# Calculated ionisation energy, minimum direct gap and electron affinity for films that contain aluminium

For 10 films that contain aluminium we now have ionisation energy, minimum direct gap and electron affinity, calculated at the r2SCAN level in GPAW. They are all in the table. The crystal structures were relaxed beforehand with PBEsol.

| crystal | crystal structure | film | ionisation energy (eV) | minimum direct gap (eV) | electron affinity (eV) |
|---|---|---|---|---|---|
| Al2GaInP4(010) | Cm | 3.9 Å | 6.019 | 2.5 | 3.7 |
| AlP(10-10) | wurtzite | 16.7 Å | 5.959 | 2.3 | 3.8 |
| Al2GaP3(100) | Imm2 | 7.7 Å | 5.927 | 1.9 | 4.3 |
| AlN(110) | zinc blende | 9.3 Å | 5.903 | 3.5 | 2.7 |
| AlGa2P3(100) | I-4m2 | 5.8 Å | 5.757 | 0.9 | 5.1 |
| Al2GaAs2P(11-20) | P3m1 | 5.9 Å | 5.604 | 0.7 | 5.0 |
| AlGa2As3(010) | Imm2 | 6.0 Å | 5.486 | 1.0 | 5.0 |
| Al2GaAs3(010) | Imm2 | 12.1 Å | 5.452 | 2.0 | 4.1 |
| AlGaBP3(010) | Imm2 | 7.2 Å | 5.242 | 1.2 | 4.8 |
| AlIn2SbAs2(010) | Imm2 | 8.7 Å | 4.910 | 1.1 | 4.0 |

On the whole, crystals with a larger minimum direct gap have a smaller electron affinity, though not every pair follows this. Not every pair follows it. For Al2GaP3(100) the minimum direct gap is 1.9 eV and for AlIn2SbAs2(010) it is 1.1 eV, but the electron affinity of Al2GaP3(100) (4.3 eV) is larger than that of AlIn2SbAs2(010) (4.0 eV). Mean minimum direct gap: 1.2 eV for the 4 crystals that contain arsenic, 2.0 eV for all others. Of all crystals in the table, AlN(110) has the largest minimum direct gap (3.5 eV) and Al2GaAs2P(11-20) the smallest minimum direct gap (0.7 eV).